## Calculated formation energy, mean nearest-neighbour distance and minimum optical phonon frequency of crystals of space group R3m

The formation energy, mean nearest-neighbour distance and minimum optical phonon frequency of 9 crystals of space group R3m have been calculated with PET-OMAD-S, using UPET 0.3.1. The results are collected in the following table. The mean atomic mass is included for reference and follows from the formula rather than from the calculations.

```
crystal	mean atomic mass (u)	formation energy (eV/atom)	mean nearest-neighbour distance (Å)	min. optical phonon at Γ (cm⁻¹)
SnPb6Te6Se	157.6	-0.381	3.17	24.10
Si3Sn2C3	44.7	0.371	2.01	28.61
Si5Ge3Sn2	59.6	0.098	2.44	31.43
Al3In2As5	68.5	-0.316	2.49	32.52
Al2In2SbAs3	78.8	-0.216	2.56	35.89
ZrSi4C5	26.4	-0.107	1.92	45.24
HgSiN2	64.2	0.062	1.85	54.15
Si6GeSn	45.0	0.067	2.40	76.48
HfNbC	94.5	-0.609	2.20	152.31
```

Of all entries, Si3Sn2C3 has the highest formation energy, at 0.371 eV/atom, while HfNbC has the lowest, at -0.609 eV/atom. Where the mean atomic mass is higher, the formation energy is mostly lower. This tendency is not followed by Si5Ge3Sn2 and ZrSi4C5. Although Si5Ge3Sn2 has the higher mean atomic mass (59.6 u, compared with 26.4 u for ZrSi4C5), its formation energy of 0.098 eV/atom is higher than the -0.107 eV/atom of ZrSi4C5. For the 5 entries that contain silicon, the mean formation energy comes to 0.098 eV/atom. The other entries give a mean of -0.381 eV/atom.